In the table, 9 crystals of space group I4/mmm are listed together with their formation energy, transverse speed of sound and elastic constant C13, obtained from PBEsol calculations performed in VASP.

| crystal | formation energy (eV/atom) | transverse speed of sound (km/s) | C13 (GPa) |
|---|---|---|---|
| Zr2TiC3 | -0.8545 | 5.2 | 106.5 |
| LaPd2Ge2 | -0.8863 | 2.2 | 99.9 |
| Ta2Mo3 | -0.1864 | 2.8 | 160.9 |
| ZrTa2C3 | -0.7610 | 4.2 | 115.4 |
| Mg2HgO3 | -1.7813 | 2.7 | 113.1 |
| Pt3Re | -0.0622 | 2.7 | 254.1 |
| Ca4As2O | -1.7614 | 3.5 | 30.1 |
| Nb2Ru | -0.1751 | 2.5 | 164.0 |
| HfNb2N3 | -1.4877 | 3.6 | 120.0 |

The lowest elastic constant C13 was calculated for Ca4As2O, 30.1 GPa, whereas Pt3Re reaches the highest elastic constant C13 in the set, 254.1 GPa. When the crystals are compared in pairs, the one with the higher formation energy usually also has the higher elastic constant C13. A counterexample is Zr2TiC3, whose formation energy (-0.8545 eV/atom) is higher than that of HfNb2N3 (-1.4877 eV/atom) but whose elastic constant C13 (106.5 GPa) is lower than the value for HfNb2N3 (120.0 GPa).